**Lattice parameter a, lattice parameter b and effective hole mass of crystals of space group C2/m**

The table lists the lattice parameter a, lattice parameter b and effective hole mass of 6 crystals of space group C2/m, calculated with PBEsol in the unnamed plane-wave code.

| crystal | a (Å) | b (Å) | hole mass (mₑ) |
|---|---|---|---|
| ScAlGa2O6 | 9.06 | 5.35 | 1.082 |
| La2ScAlO6 | 9.53 | 5.50 | 1.453 |
| Lu2ScAlO6 | 9.25 | 5.35 | 1.200 |
| ScAlIn2O6 | 9.27 | 5.46 | 1.218 |
| La2ScGaO6 | 9.65 | 5.56 | 1.252 |
| Y2ScAlO6 | 9.30 | 5.37 | 1.028 |

La2ScAlO6 has the largest effective hole mass in the table (1.453 mₑ), Y2ScAlO6 the smallest effective hole mass (1.028 mₑ). Where the effective hole mass is larger, the lattice parameter b is mostly larger as well. Against this, Lu2ScAlO6 has a larger effective hole mass than Y2ScAlO6 (1.200 mₑ against 1.028 mₑ) but a smaller lattice parameter b (5.35 Å against 5.37 Å).